**Results for point defects in crystals that contain zirconium: density of states near the Fermi level, change in volume per atom and distance to the site's neighbours**

The table lists the density of states near the Fermi level, change in volume per atom and distance to the site's neighbours of 7 point defects in crystals that contain zirconium, calculated with r2SCAN in VASP 6.6.1.

<table>
<tr><th>crystal</th><th>crystal structure</th><th>defect</th><th>DOS within 0.4 eV of the Fermi level (states/eV per atom)</th><th>change in volume (%)</th><th>mean distance to neighbours (Å)</th></tr>
<tr><td>ZrNb3Si2C6</td><td>P3m1</td><td>4.17% N</td><td>0.26</td><td>-0.5</td><td>1.79</td></tr>
<tr><td>Zr3MoC4</td><td>R-3m</td><td>6.25% B</td><td>0.24</td><td>0.5</td><td>2.32</td></tr>
<tr><td>Zr3HfN4</td><td>Cmmm</td><td>6.25% P</td><td>0.31</td><td>3.3</td><td>2.45</td></tr>
<tr><td>ZrHfN2</td><td>P-6m2</td><td>12.5% P</td><td>0.25</td><td>6.1</td><td>2.59</td></tr>
<tr><td>Zr5Si3</td><td>P6_3/mcm</td><td>Ta-doped, cell of 32 atoms</td><td>0.48</td><td>-1.0</td><td>2.77</td></tr>
<tr><td>ZrAl3</td><td>I4/mmm</td><td>25% Hf</td><td>0.27</td><td>-0.5</td><td>2.89</td></tr>
<tr><td>Zr2SnC</td><td>P6_3/mmc</td><td>12.5% Ga</td><td>0.36</td><td>-0.7</td><td>3.22</td></tr>
</table>

No crystal in the table exceeds the density of states near the Fermi level of Ta-doped Zr5Si3 (0.48 states/eV per atom), and none falls below that of Zr3MoC4 with 6.25% B (0.24 states/eV per atom). The density of states near the Fermi level and the change in volume per atom tend to move in opposite directions across the table. A counterexample is Zr3HfN4 with 6.25% P, whose density of states near the Fermi level of 0.31 states/eV per atom is higher than the 0.26 states/eV per atom of ZrNb3Si2C6 with 4.17% N, while its change in volume per atom, 3.3 %, is larger than the -0.5 % found for ZrNb3Si2C6 with 4.17% N.